Effective electron mass, effective hole mass and minimum direct gap for crystals of four elements

Each row holds one of 17 crystals of four elements. The columns give the effective electron mass, effective hole mass and minimum direct gap, calculated with PBE+D3(BJ) in GPAW. Before these calculations, all structures were relaxed with PBEsol.

| crystal | structure | electron mass (mₑ) | hole mass (mₑ) | minimum direct gap (eV) |
|---|---|---|---|---|
| AlGaIn6P8 | Pm | 0.12 | 0.21 | 0.84 |
| Al2GeSnO6 | R3 | 0.69 | 1.61 | 1.93 |
| AlGa2As2P | C2 | 0.10 | 0.18 | 1.35 |
| Al6SbAs2P3 | C2 | 0.28 | 0.29 | 1.15 |
| MgZnCd2Te4 | Cm | 0.10 | 0.26 | 1.13 |
| Al2Ga3InP6 | P-4m2 | 0.34 | 0.26 | 1.50 |
| MgZnHgTe3 | P3m1 | 0.06 | 0.14 | 0.57 |
| Mg6Cd2Se3S5 | P3m1 | 0.21 | 0.45 | 1.43 |
| Rb2SeI3Cl3 | R3m | 0.41 | 1.07 | 1.46 |
| Ga4In2AsP5 | Cm | 0.11 | 0.21 | 0.61 |
| AlGa2InS6 | R3 | 0.11 | 0.62 | 1.15 |
| Zn6CdHgS8 | P3m1 | 0.17 | 0.48 | 0.91 |
| Zn6BeHgS8 | P3m1 | 0.22 | 0.76 | 1.28 |
| MgZnCd2Se4 | Amm2 | 0.10 | 0.25 | 1.09 |
| AlGa2As2P | P3m1 | 0.08 | 0.15 | 1.15 |
| Ga2InAsP2 | Imm2 | 0.07 | 0.15 | 0.78 |
| Mg2SiGeN4 | P2_1 | 0.30 | 1.56 | 3.64 |

The largest minimum direct gap in the table belongs to Mg2SiGeN4, at 3.64 eV. The smallest belongs to MgZnHgTe3, at 0.57 eV. As a rule, a larger minimum direct gap comes with a larger effective electron mass. The trend is clear but not strict. Against the trend, the effective electron mass of AlGa2As2P (C2) is smaller than that of Zn6CdHgS8, at 0.10 mₑ against 0.17 mₑ. This holds although the minimum direct gap of AlGa2As2P (C2) is larger, at 1.35 eV against 0.91 eV.

Not every crystal listed here is known to be synthesizable. Some exist only as calculated structures.